For 6 crystals of space group Pmmm, the volume per atom, maximum zone-centre phonon frequency without LO shift, formation energy and density of states near the Fermi level were calculated with PBEsol using the unnamed code. The results are tabulated below.

```
crystal     volume per atom (Å³)  max. phonon at Γ, no LO shift (cm⁻¹)  formation energy (eV/atom)  DOS within 0.2 eV of the Fermi level (states/eV per atom)
ScCrH2                     10.01                               1459.21                       -0.15                                                        0.4
CoNiW2                     12.83                                253.22                        0.02                                                        0.7
ScVH2                      10.03                               1480.70                       -0.27                                                        0.6
Hf3NbN4                    11.19                                563.81                       -1.71                                                        0.3
Ti2CdSi                    15.97                                313.44                       -0.31                                                        0.9
NiAgPd4Sn2                 15.50                                209.27                       -0.36                                                        0.4
```

- Crystals with a larger volume per atom mostly had a lower maximum zone-centre phonon frequency without LO shift.
- Against this tendency, the maximum zone-centre phonon frequency without LO shift of ScVH2 (1480.70 cm⁻¹) was higher than that of ScCrH2 (1459.21 cm⁻¹), even though ScVH2 had the larger volume per atom (10.03 Å³ against 10.01 Å³).
- Ti2CdSi came out with the largest volume per atom (15.97 Å³), while ScCrH2 had the smallest volume per atom (10.01 Å³).